**Volume per atom and maximum atomic spin moment of crystals that contain titanium from calculation**

The following table summarizes the volume per atom and maximum atomic spin moment calculated for 12 crystals that contain titanium, where every calculation used PBE+U in VASP 6.6.1.

\begin{tabular}{lrrr}
\hline
crystal & structure & volume per atom (Å³) & max. spin moment of an atom (μB) \\
\hline
Cs2TiCo3F12 & C2/m & 16.75 & 2.78 \\
La3TiCoO8 & Cmcm & 14.71 & 2.98 \\
TiV4Pb5O15 & Cmm2 & 14.43 & 1.04 \\
Rb2Ti3CrO9 & C2/m & 14.41 & 2.11 \\
Ti4FeBi6O18 & Fmm2 & 13.90 & 3.71 \\
Eu4Hf3TiO12 & P4/mmm & 13.72 & 6.74 \\
Eu2HfTiO6 & Fm-3m & 13.17 & 6.72 \\
Ba2TiVO6 & C2/c & 13.13 & 1.01 \\
KTiNiO4 & Pnma & 12.74 & 1.27 \\
Na2Ti2VO7 & P2\_1/m & 12.41 & 1.04 \\
Sr3Ti2CrO9 & Cmmm & 12.10 & 2.34 \\
Ti4Mn2Ag3O13 & C2/m & 11.94 & 3.56 \\
\hline
\end{tabular}

The volume per atom ranges from 11.94 Å³ for Ti4Mn2Ag3O13 to 16.75 Å³ for Cs2TiCo3F12. In this set of crystals, knowing the maximum atomic spin moment gives little indication of the volume per atom.